## Table of mean nearest-neighbour distance and surface energy, films with (110) faces

This table holds mean nearest-neighbour distance and surface energy for 9 films with (110) faces, all calculated in UPET at the PET-OMat-S level.

```
crystal      crystal structure    film  mean nearest-neighbour distance (Å)  surface energy (J/m²)
CuCl(110)          zinc blende  16.9 Å                               2.2458                 -0.210
BiVO4(110)            I4_1/amd   7.7 Å                               1.8460                  0.513
NiSi(110)                 Pmmn   8.8 Å                               2.3224                  0.970
BPC2(110)               P222_1  11.4 Å                               1.6595                  1.664
NbP(110)                I4_1md   4.7 Å                               2.5238                  1.949
MnNi4(110)              I4/mmm   6.9 Å                               2.4579                  2.204
Fe3Ni2(110)               C2/m  11.3 Å                               2.4196                  2.281
NiRu(110)               P4/mmm   5.4 Å                               2.5311                  2.483
WMo3(110)                 Cmme   7.8 Å                               2.5778                  3.064
```

Mean nearest-neighbour distance ranges from 1.6595 Å for BPC2(110) to 2.5778 Å for WMo3(110). In most pairs of crystals, the one with the larger mean nearest-neighbour distance also has the higher surface energy. CuCl(110) and BPC2(110) break the pattern. Mean nearest-neighbour distance: 2.2458 Å for CuCl(110), 1.6595 Å for BPC2(110). Surface energy: -0.210 J/m² for CuCl(110), 1.664 J/m² for BPC2(110), so the surface energy of CuCl(110) is lower.